Mean nearest-neighbour distance, electron affinity, ionisation energy and layer spacing of sheets that contain tin

This table gives mean nearest-neighbour distance, electron affinity, ionisation energy and layer spacing for 6 sheets that contain tin. Calculations done in CP2K at the PBE+D3 level.

\begin{tabular}{lrrrrr}
\hline
crystal & form & mean nearest-neighbour distance (Å) & electron affinity (eV) & ionisation energy (eV) & layer spacing (Å) \\
\hline
SnS2 & 3 layers & 2.611 & 5.6 & 6.9 & 5.81 \\
SnSe2 & 4 layers & 2.757 & 5.6 & 6.1 & 6.07 \\
ZnSnBr6 & 2 layers & 2.647 & 5.5 & 7.2 & 6.27 \\
SnO & 2 layers & 2.270 & 3.4 & 4.5 & 4.88 \\
ZnSn2O3 & 2 layers & 2.113 & 3.0 & 4.2 & 4.10 \\
BaSnF4 & 2 layers & 2.370 & 2.1 & 5.6 & 10.82 \\
\hline
\end{tabular}

Mean nearest-neighbour distance and electron affinity tend to rise together here. There are exceptions. ZnSnBr6 is an exception with respect to SnS2. Its mean nearest-neighbour distance is larger (2.647 Å against 2.611 Å), but its electron affinity is smaller (5.5 eV against 5.6 eV).